For 14 films that contain sulfur, the table gives the ionisation energy, electron affinity and mean nearest-neighbour distance as calculated with PBEsol in the unnamed plane-wave code.

| crystal | crystal structure | film | ionisation energy (eV) | electron affinity (eV) | mean nearest-neighbour distance (Å) |
|---|---|---|---|---|---|
| CaSO4(100) | Cmcm | 10.5 Å | 7.5 | 1.760 | 1.63 |
| BaSrZn2S2O2(010) | Amm2 | 9.6 Å | 4.7 | 2.721 | 2.19 |
| ZnS(11-20) | R3m | 5.7 Å | 6.1 | 3.476 | 2.26 |
| MgZn2CdS4(11-20) | P3m1 | 5.9 Å | 6.1 | 3.585 | 2.31 |
| Zn4TeSe2S(11-20) | P3m1 | 8.0 Å | 5.6 | 3.588 | 2.37 |
| Li3PS4(100) | I-42m | 13.9 Å | 5.7 | 3.630 | 2.17 |
| Zn2Cd2TeS3(11-20) | P3m1 | 6.1 Å | 5.6 | 3.777 | 2.38 |
| NaCrS2(11-20) | R-3m | 7.1 Å | 4.0 | 3.920 | 2.41 |
| ZnCd2S3(100) | C2 | 6.0 Å | 6.0 | 4.042 | 2.35 |
| ZnCdSeS(11-20) | R3m | 12.0 Å | 5.7 | 4.234 | 2.39 |
| CaZrS3(010) | Pnma | 5.5 Å | 6.1 | 4.389 | 2.45 |
| PdSeS(010) | Pca2_1 | 5.9 Å | 5.3 | 4.458 | 2.27 |
| Hg3SeS2(010) | Cm | 6.3 Å | 5.4 | 4.628 | 2.51 |
| CdHgS2(100) | Pna2_1 | 10.8 Å | 5.7 | 4.788 | 2.47 |

A larger mean nearest-neighbour distance mostly goes with a larger electron affinity in this table. Zn2Cd2TeS3(11-20) goes against this tendency. Its mean nearest-neighbour distance is larger than that of PdSeS(010) (2.38 Å against 2.27 Å), yet its electron affinity, 3.777 eV, is smaller than the 4.458 eV of PdSeS(010). A second exception involves ZnS(11-20) and Li3PS4(100). ZnS(11-20) has the larger mean nearest-neighbour distance (2.26 Å against 2.17 Å), yet its electron affinity of 3.476 eV is smaller than the 3.630 eV found for Li3PS4(100). At the top of the range of mean nearest-neighbour distance is Hg3SeS2(010) with 2.51 Å. At the bottom is CaSO4(100) with 1.63 Å.